Volume per atom, longitudinal speed of sound and Debye temperature for a set of crystals that contain rhodium

Here 9 crystals that contain rhodium are compared by their volume per atom, longitudinal speed of sound and Debye temperature, each value calculated with PBEsol as implemented in CP2K 2026.2.

| crystal | volume per atom (Å³) | longitudinal speed of sound (km/s) | elastic Debye temperature (K) |
|---|---|---|---|
| RhRu3 (P-6m2) | 13.556 | 6.8 | 538.43 |
| Al2RhRu (P4/mmm) | 13.286 | 6.8 | 542.85 |
| MnRh (CsCl type) | 13.437 | 5.9 | 440.58 |
| HfRh3B (Pm-3m) | 13.662 | 5.7 | 423.96 |
| Rh2As (antifluorite) | 15.402 | 5.7 | 379.00 |
| MgRh (CsCl type) | 15.168 | 5.4 | 388.19 |
| LaRh3B (Pm-3m) | 15.345 | 5.3 | 366.36 |
| Rh2Sb (antifluorite) | 18.292 | 4.9 | 285.45 |
| RhSn2 (fluorite) | 22.353 | 4.0 | 216.85 |

- If the rows are compared pairwise, the one with the larger volume per atom usually has the lower Debye temperature.
- Compare RhRu3 with MnRh. With 13.556 Å³ against 13.437 Å³, RhRu3 has the larger volume per atom, and still its Debye temperature is higher: 538.43 K against 440.58 K.
- Reading down the column, RhSn2 has the largest volume per atom, 22.353 Å³, and Al2RhRu the smallest, 13.286 Å³.